# Crystals that contain scandium and their band gaps

For this table we took 8 crystals that contain scandium and ran HSE06 calculations in VASP 6.6.1 to get their band gaps. Before any of this, the crystal structures had been relaxed with PBEsol. The mean atomic mass in the table was not a calculated result. It followed directly from the formula.

```
crystal         structure  mean atomic mass (u)  band gap (eV)
ScSb            rock salt                 83.36          0.000
ScRh            CsCl type                 73.93          0.000
ScNbAs2             P-6m2                 71.93          0.000
ScGa2In3Cu6O12      P-31m                 45.92          1.990
Sr4Sc2TaNbO12      I4/mmm                 45.31          2.264
LaSc2InO6              R3                 43.96          4.802
ScTiInSiO7             P1                 31.61          5.209
Sc3AlN4            I4/mmm                 27.23          1.393
```

- When we lined up band gap against mean atomic mass, the crystals with a larger band gap mostly had a lower mean atomic mass, though not in every case.
- Sr4Sc2TaNbO12 and Sc3AlN4 were among the cases that broke the trend. With 2.264 eV, Sr4Sc2TaNbO12 had a band gap that was larger than the 1.393 eV of Sc3AlN4, and still its mean atomic mass of 45.31 u was higher than the 27.23 u of Sc3AlN4.
- We grouped together the 3 crystals that contain indium. Their band gap averaged 4.000 eV, while the other crystals averaged 0.731 eV.